## Crystals of space group P-3m1 that contain oxygen: maximum zone-centre phonon frequency without LO shift, bulk modulus and Young's modulus

For 9 crystals of space group P-3m1 that contain oxygen I calculated the maximum zone-centre phonon frequency without LO shift, bulk modulus and Young's modulus with PET-OMAD-S, using UPET 0.3.1, and collected the results in the table below.

```
crystal	max. phonon at Γ, no LO shift (cm⁻¹)	bulk modulus (GPa)	Young's modulus (GPa)
La2SO2	328	94	109
Sr2CaO3	458	95	149
Bi2SO2	382	102	108
Y2O3	498	147	131
W2TeO9	1023	217	307
K2W3O9	837	218	319
CrW2O9	1009	224	270
Ag2W3O9	864	235	251
Ti3Mo3C2O4	688	257	266
```

Of all the entries, Bi2SO2 has the lowest Young's modulus (108 GPa), while K2W3O9 has the highest (319 GPa). On the whole, maximum zone-centre phonon frequency without LO shift and Young's modulus rise together here. Where the maximum zone-centre phonon frequency without LO shift is higher, the Young's modulus is usually higher as well. For CrW2O9 and K2W3O9, the maximum zone-centre phonon frequency without LO shift is 1009 cm⁻¹ and 837 cm⁻¹, and the Young's modulus is 270 GPa and 319 GPa. Here the crystal with the higher maximum zone-centre phonon frequency without LO shift has the lower Young's modulus, against the tendency.